**Phonon-limited electron mobility at 300 K, Poisson's ratio and phonon-limited hole mobility at 300 K across a set of crystals with the zinc-blende structure**

For 10 crystals with the zinc-blende structure we list here the phonon-limited electron mobility at 300 K, Poisson's ratio and phonon-limited hole mobility at 300 K, which were obtained from calculations with r2SCAN, carried out in VASP. The mobility also draws on other calculations: HSE06 bands from VASP, and GGA electron–phonon couplings from Quantum ESPRESSO.

```
crystal  electron mobility at 300 K (cm²/(V s))  Poisson's ratio  hole mobility at 300 K (cm²/(V s))
GaSb                                      48487           0.2311                              962.37
InP                                        3931           0.2796                              164.83
GaN                                        2089           0.2599                               93.95
BP                                         1508           0.1165                             1108.83
SiGe                                        938           0.2053                             1425.55
AlP                                         551           0.2597                              103.41
ZnS                                         438           0.3073                               44.20
CdS                                         415           0.3735                               29.29
AlSb                                        363           0.2576                              501.62
GaP                                         289           0.2359                              246.01
```

A tendency can be seen between the two properties, in that a higher Poisson's ratio usually comes with a lower phonon-limited hole mobility at 300 K. The tendency does not hold everywhere. Compared with GaN, InP has the higher Poisson's ratio (0.2796 against 0.2599) but a phonon-limited hole mobility at 300 K that is higher, 164.83 cm²/(V s) against 93.95 cm²/(V s). The Poisson's ratios range from 0.1165 for BP up to 0.3735 for CdS. The series BP 0.1165, AlP 0.2597, GaP 0.2359, InP 0.2796 differs only in one element, taken from successively lower rows of the same group, yet the Poisson's ratio follows no steady course.